The values in the following table, the maximum shift of a host atom and defect formation energy of 9 point defects in crystals that contain zinc, were obtained from PET-OMat-S calculations in UPET 0.3.1.

| crystal | crystal structure | defect | max. shift of a host atom (Å) | defect formation energy (eV) |
|---|---|---|---|---|
| Mg2Zn3CdS6 | P3m1 | Mg vacancy (site 2 of 2), cell of 35 atoms | 0.093 | 5.3 |
| Zn2GeSnN4 | Pc | Zn vacancy (site 2 of 2), cell of 31 atoms | 0.190 | 4.8 |
| TiZn2O4 | P4_322 | Zn vacancy (6-fold site), cell of 27 atoms | 0.272 | 4.6 |
| Zn2SeS | R3m | Zn vacancy (next to 3 S and 1 Se), cell of 27 atoms | 0.129 | 3.6 |
| ZnAl2Se4 | I-4 | Zn vacancy, cell of 34 atoms | 0.134 | 3.2 |
| Zn2Cd3TeS4 | I-4m2 | Zn vacancy, cell of 29 atoms | 0.300 | 3.1 |
| Mg2ZnCdTe4 | Cm | Te vacancy (next to 1 Cd, 2 Mg and 1 Zn), cell of 31 atoms | 1.532 | 2.9 |
| Zn2CdTe2S | Cm | S vacancy, cell of 35 atoms | 0.998 | 2.7 |
| Zn4CdTe4Se | R3m | Te vacancy (site 2 of 4), cell of 29 atoms | 0.701 | 1.8 |

At 1.532 Å, the maximum shift of a host atom of the Te vacancy in Mg2ZnCdTe4 is the largest in the table. At the other end stands the Mg vacancy in Mg2Zn3CdS6, whose maximum shift of a host atom of 0.093 Å is the smallest. Crystals with a higher defect formation energy tend to have a smaller maximum shift of a host atom. One exception is the Zn vacancy in Zn2GeSnN4, which has a higher defect formation energy than the Zn vacancy in Zn2SeS (4.8 eV against 3.6 eV) but a larger maximum shift of a host atom (0.190 Å against 0.129 Å). A mean maximum shift of a host atom of 0.883 Å belongs to the 4 crystals that contain tellurium, and one of 0.164 Å to all the others.

We treat the defects as neutral, and their energies are taken relative to the pure elements with which atoms are exchanged.